Calculated shear modulus, elastic constant C44, lattice parameter a and elastic constant C11 for crystals with the rock-salt structure

The table below lists the shear modulus, elastic constant C44, lattice parameter a and elastic constant C11 of 13 crystals with the rock-salt structure, calculated with MACE-MPA-0 in MACE 0.3.16.

| crystal | shear modulus (GPa) | C44 (GPa) | a (Å) | C11 (GPa) |
|---|---|---|---|---|
| ScSb | 40 | 29.5 | 5.892 | 151 |
| NdS | 38 | 19.7 | 5.754 | 199 |
| AlAs | 38 | 30.6 | 5.276 | 153 |
| NdTe | 19 | 5.5 | 6.358 | 146 |
| RbF | 13 | 9.6 | 5.720 | 49 |
| LaBi | 31 | 23.0 | 6.675 | 114 |
| BAs | 82 | 70.1 | 4.665 | 283 |
| CdO | 42 | 42.2 | 4.773 | 179 |
| NdSe | 27 | 10.9 | 5.978 | 171 |
| NbC | 176 | 140.6 | 4.502 | 664 |
| MgS | 49 | 54.4 | 5.215 | 132 |
| ThC | 65 | 64.4 | 5.342 | 225 |
| CaO | 76 | 78.4 | 4.832 | 202 |

A higher elastic constant C44 mostly goes together with a higher shear modulus in this table. Exceptions exist, such as AlAs compared with ScSb. The elastic constant C44 of AlAs (30.6 GPa) is higher than that of ScSb (29.5 GPa), but its shear modulus (38 GPa) is lower than 40 GPa.